## Table of Fermi velocities for crystals with the Heusler structure

The following table gives the Fermi velocities for 11 crystals with the Heusler structure. The values are results of WC calculations run in FLEUR MaX-R8.1. Structural relaxation had been performed separately, with PBE, before the values reported here were computed. Mean atomic masses are also listed. They follow from the formula of each crystal rather than from the calculations.

| crystal | mean atomic mass (u) | mean Fermi velocity (×10⁵ m/s) |
|---|---|---|
| Ni2RuSn | 84 | 1.534 |
| Ni2RuSi | 62 | 1.718 |
| Sr2LaIn | 107 | 2.259 |
| Li2LaCd | 66 | 2.618 |
| GaFe2Co | 60 | 2.743 |
| FePt2Ir | 160 | 2.966 |
| Mn2FeIr | 89 | 3.079 |
| GaCoW2 | 124 | 3.402 |
| Sr2LuIn | 116 | 3.673 |
| AlFeCo2 | 50 | 6.185 |
| InNi2Sn | 88 | 7.620 |

The Fermi velocity ranges from 1.534 ×10⁵ m/s for Ni2RuSn to 7.620 ×10⁵ m/s for InNi2Sn. The Fermi velocity and the mean atomic mass do not appear to be related in any systematic way for these crystals.